**Lattice parameter b, density and lattice parameter a across a set of crystals of space group Ccce that contain platinum**

The table summarizes r2SCAN results from VASP for the lattice parameter b, density and lattice parameter a of 7 crystals of space group Ccce that contain platinum. The mean atomic mass is included for reference. It follows from the formula and is not an outcome of the calculations.

\begin{tabular}{lrrrr}
\hline
crystal & b (Å) & density (g/cm³) & a (Å) & mean atomic mass (u) \\
\hline
PtSi4 & 9.9060 & 6.7 & 5.5514 & 61.5 \\
PtSn4 & 11.4665 & 9.3 & 6.4515 & 134.0 \\
PtGe4 & 10.2660 & 9.1 & 5.8991 & 97.1 \\
Al4Pt & 11.5998 & 5.8 & 5.4770 & 60.6 \\
PtSb4 & 12.3658 & 8.9 & 6.3485 & 136.4 \\
PtPb4 & 12.2473 & 12.2 & 6.7553 & 204.8 \\
Cd4Pt & 12.2957 & 8.9 & 6.2235 & 128.9 \\
\hline
\end{tabular}

The lattice parameter a and the mean atomic mass tend to rise together, with a larger lattice parameter a generally accompanied by a higher mean atomic mass. PtSn4 does not fit this tendency: its lattice parameter a is larger than that of PtSb4 (6.4515 Å against 6.3485 Å), yet its mean atomic mass is lower (134.0 u against 136.4 u). At one end of the range sits PtPb4, with a lattice parameter a of 6.7553 Å. At the other end is Al4Pt, with 5.4770 Å.